**Calculated Poisson's ratio, linear thermal expansion coefficient at 300 K and heat capacity at 300 K across crystals of three elements**

We computed Poisson's ratio, linear thermal expansion coefficient at 300 K and heat capacity at 300 K with PET-OMAD-S in UPET for 9 crystals of three elements, and the table gives the results.

| crystal | Poisson's ratio | linear thermal expansion at 300 K (×10⁻⁶/K) | isobaric heat capacity at 300 K (J/(K·mol of atoms)) |
|---|---|---|---|
| KAu3Se2 (P-3m1) | 0.3045 | 34.7 | 25 |
| Cu3AgI4 (P-43m) | 0.3824 | 11.0 | 25 |
| GeSnPb2 (P-4m2) | 0.3332 | 4.0 | 24 |
| Al2CuAg (R3m) | 0.4043 | 16.6 | 24 |
| RbTlO2 (R-3m) | 0.3351 | 16.1 | 23 |
| CoRuSi2 (P4/mmm) | 0.3206 | 11.7 | 23 |
| Ti3AlB (Pm-3m) | 0.2290 | 7.3 | 21 |
| ScVO4 (Cmcm) | 0.2665 | 6.0 | 18 |
| Si3GeO8 (Pmmm) | 0.2217 | 4.4 | 15 |

As a rule, crystals with a higher heat capacity at 300 K here also have a higher Poisson's ratio, though not every pair follows it. The tendency does not hold for KAu3Se2 and RbTlO2. The heat capacity at 300 K is 25 J/(K·mol of atoms) for KAu3Se2 and 23 J/(K·mol of atoms) for RbTlO2, while the Poisson's ratio is 0.3045 and 0.3351 respectively, so the Poisson's ratio of KAu3Se2 is lower. Looking at the Poisson's ratio, Al2CuAg sits at the top with 0.4043, while Si3GeO8 is at the bottom with 0.2217. A mean Poisson's ratio of 0.2744 holds for the 3 crystals that contain oxygen, while the rest average 0.3290.